Minimum direct gaps computed for a set of crystals of space group P-4m2

This table holds the minimum direct gaps for 12 crystals of space group P-4m2. None of it is measured: the numbers were computed with HSE06, using VASP 6.6.1. Keep in mind that the geometries were taken from an LDA relaxation done beforehand. Keep in mind that the mean atomic mass is fixed by the formula and is not an output of the calculations.

```
crystal   mean atomic mass (u)  minimum direct gap (eV)
HgCdTe2                 142.05                    0.820
HgCdSe2                 117.74                    0.763
ZnCdTe2                 108.25                    1.974
CdHgS2                   94.28                    1.350
Al3InSb4                 85.35                    1.760
ZnCdSe2                  83.93                    2.037
GaInAs2                  83.60                    0.892
Al3BSb4                  72.35                    0.807
GaInP2                   61.62                    2.007
CdZnS2                   60.48                    2.787
GaInN2                   53.14                    1.547
Ga2PN                    46.11                    0.343
```

We see no clear connection between the mean atomic mass and the minimum direct gap in these crystals. Of all the entries, CdZnS2 has the largest minimum direct gap, at 2.787 eV, and Ga2PN has the smallest, at 0.343 eV. If we take only the 3 crystals that contain zinc, the minimum direct gap averages 2.266 eV. Over the remaining crystals it averages 1.143 eV.